Listed in the table are the minimum optical phonon frequency and volume per atom of 14 crystals of space group I4/mmm, computed with PET-OMat-S using the UPET 0.3.1 code.

```json
[
  {"crystal": "PdIr2", "min. optical phonon at Γ (cm⁻¹)": 119.12, "volume per atom (Å³)": 14.77},
  {"crystal": "Al2CoCu", "min. optical phonon at Γ (cm⁻¹)": 130.53, "volume per atom (Å³)": 12.39},
  {"crystal": "Li2Sc", "min. optical phonon at Γ (cm⁻¹)": 231.88, "volume per atom (Å³)": 20.30},
  {"crystal": "Mg2CdSn2S5", "min. optical phonon at Γ (cm⁻¹)": 38.77, "volume per atom (Å³)": 21.70},
  {"crystal": "Co2NiAg", "min. optical phonon at Γ (cm⁻¹)": 126.21, "volume per atom (Å³)": 12.57},
  {"crystal": "Fe3Co2", "min. optical phonon at Γ (cm⁻¹)": 164.70, "volume per atom (Å³)": 11.51},
  {"crystal": "Hf2TiC3", "min. optical phonon at Γ (cm⁻¹)": 128.78, "volume per atom (Å³)": 11.84},
  {"crystal": "Ta2MoC3", "min. optical phonon at Γ (cm⁻¹)": 108.86, "volume per atom (Å³)": 10.97},
  {"crystal": "EuMnSb2", "min. optical phonon at Γ (cm⁻¹)": -31.88, "volume per atom (Å³)": 26.48},
  {"crystal": "Sr2CuI2Cl4", "min. optical phonon at Γ (cm⁻¹)": -56.12, "volume per atom (Å³)": 34.38},
  {"crystal": "PrNi2Sb2", "min. optical phonon at Γ (cm⁻¹)": -60.10, "volume per atom (Å³)": 20.52},
  {"crystal": "TiMn2Ga5", "min. optical phonon at Γ (cm⁻¹)": 102.17, "volume per atom (Å³)": 14.64},
  {"crystal": "Co3Pd2Pt2", "min. optical phonon at Γ (cm⁻¹)": 56.89, "volume per atom (Å³)": 13.57},
  {"crystal": "Ge3Se2S", "min. optical phonon at Γ (cm⁻¹)": -128.06, "volume per atom (Å³)": 21.92}
]
```

A larger volume per atom and a lower minimum optical phonon frequency tend to go together in these crystals, even if not every crystal fits the pattern. One exception is worth pointing out: Li2Sc has a larger volume per atom than Ta2MoC3 (20.30 Å³ against 10.97 Å³), but its minimum optical phonon frequency is higher, 231.88 cm⁻¹ compared with 108.86 cm⁻¹.

The phonon frequencies in the table include negative values. By convention these represent imaginary frequencies, which indicate that this form of the structure is not stable.